## The maximum zone-centre phonon frequency without LO shift, Young's modulus, mean nearest-neighbour distance and transverse speed of sound of crystals that contain niobium

The following table gathers 17 crystals that contain niobium. For each of them, the maximum zone-centre phonon frequency without LO shift, Young's modulus, mean nearest-neighbour distance and transverse speed of sound were obtained by calculation with PET-OMat-S in UPET.

| crystal | structure | max. phonon at Γ, no LO shift (cm⁻¹) | Young's modulus (GPa) | mean nearest-neighbour distance (Å) | transverse speed of sound (km/s) |
|---|---|---|---|---|---|
| NbMo2CN2 | P-6m2 | 604.51 | 529.0 | 2.1998 | 5.000 |
| NbSi4C5 | R3m | 843.13 | 251.6 | 1.9224 | 4.998 |
| NbW2MoSi8 | Cmmm | 418.99 | 360.6 | 2.6312 | 4.394 |
| TiNbMn2O8 | Cmmm | 740.88 | 234.0 | 1.9571 | 4.374 |
| Hf3Nb5N8 | Pmm2 | 640.11 | 399.6 | 2.2318 | 3.898 |
| Hf2Nb3C2N3 | C2/m | 621.10 | 349.3 | 2.2048 | 3.689 |
| NbMo2Ge6 | C222 | 260.50 | 233.6 | 2.6471 | 3.348 |
| NbRu6Mo | P4/mmm | 195.22 | 328.5 | 2.7144 | 3.343 |
| Nb3Co6AgW3 | Cm | 372.53 | 246.2 | 2.4910 | 2.816 |
| NbW6 | Fmmm | 223.59 | 317.0 | 2.7529 | 2.649 |
| Ta3Nb2Ru5 | P2/m | 230.80 | 231.6 | 2.6686 | 2.606 |
| Hf2NbNiSi4 | Pm | 448.82 | 140.2 | 2.4742 | 2.572 |
| MgNbPt2 | P4/mmm | 297.75 | 216.4 | 2.8013 | 2.556 |
| TiNbW2Si4 | Pmm2 | 414.18 | 120.2 | 2.5812 | 2.264 |
| NbW | Cmmm | 219.15 | 169.5 | 2.8018 | 2.139 |
| Sc2HfNbAg4 | Pmm2 | 202.22 | 75.6 | 2.9141 | 1.801 |
| Cs4NbBiBr12 | R-3m | 246.23 | 6.6 | 2.9369 | 0.818 |

Crystals with a higher transverse speed of sound tend to have a higher Young's modulus as well, though the rule is not without exceptions. The tendency does not hold for TiNbMn2O8 and NbRu6Mo. Here the crystal with the higher transverse speed of sound, TiNbMn2O8 (4.374 km/s against 3.343 km/s), has the lower Young's modulus: 234.0 GPa against 328.5 GPa. The 3 crystals that contain carbon have a mean transverse speed of sound of 4.562 km/s, the others one of 2.827 km/s.